Calculations with PBEsol+DMFT in w2dynamics yielded the maximum instantaneous d-shell moment and quasiparticle mass enhancement of 15 crystals of two elements, which are listed below. The structures entering these calculations had been optimized with r2SCAN. The calculations assume a paramagnet at 600 K.

```
crystal            max. instantaneous moment of a d shell (μB)  mass enhancement
CuS (zinc blende)                                          0.6             1.040
MoP2 (Cmc2_1)                                              1.7             1.083
NbAs (I4_1md)                                              1.7             1.092
RuSe2 (rutile)                                             1.5             1.107
Mo2Si (P-62m)                                              1.8             1.121
NbPt (Pmma)                                                1.7             1.128
PtRu (P4/nmm)                                              1.6             1.128
Pt2Rh (I4/mmm)                                             1.3             1.140
CrP2 (C2/m)                                                1.8             1.157
NiGe (Pnma)                                                1.0             1.157
MoP (rock salt)                                            1.8             1.259
Cr2N (P-31m)                                               2.1             1.543
Fe2Se3 (R-3c)                                              1.8             1.661
VMn3 (Cu3Au type)                                          2.2             1.827
CoPt4 (I4/m)                                               1.9             2.825
```

Of all entries, VMn3 shows the largest maximum instantaneous d-shell moment, 2.2 μB, and CuS the smallest, 0.6 μB. In general, a larger quasiparticle mass enhancement is accompanied by a larger maximum instantaneous d-shell moment. An exception is NiGe: its quasiparticle mass enhancement (1.157) is larger than that of MoP2 (1.083), yet its maximum instantaneous d-shell moment (1.0 μB) is smaller than that of MoP2 (1.7 μB).